The table below lists the Young's modulus and volume per atom of 10 crystals of space group R3m that contain carbon, all calculated with MACE-MPA-0 in MACE 0.3.16.

| crystal | Young's modulus (GPa) | volume per atom (Å³) |
|---|---|---|
| HfNbAl4C5 | 279 | 11.714 |
| HfTa7C5 | 269 | 13.236 |
| WSiC2 | 224 | 11.499 |
| TiVSiC | 188 | 12.402 |
| VGaC2 | 160 | 12.049 |
| TiSiC2 | 158 | 11.787 |
| TaGaC2 | 154 | 13.436 |
| SrNb3C6 | 144 | 12.729 |
| Si3GeC | 105 | 16.702 |
| NbGaC2 | 95 | 13.531 |

The largest volume per atom in the table belongs to Si3GeC, at 16.702 Å³, and the smallest to WSiC2, at 11.499 Å³. There is a tendency, rather than a strict rule, for a higher Young's modulus to accompany a smaller volume per atom. Compare HfTa7C5 with TiSiC2. The Young's modulus is 269 GPa for HfTa7C5 and 158 GPa for TiSiC2, so HfTa7C5 has the higher Young's modulus, but its volume per atom is larger: 13.236 Å³ against 11.787 Å³. Down the group the volume per atom does not move monotonically: VGaC2 12.049 Å³, NbGaC2 13.531 Å³, TaGaC2 13.436 Å³.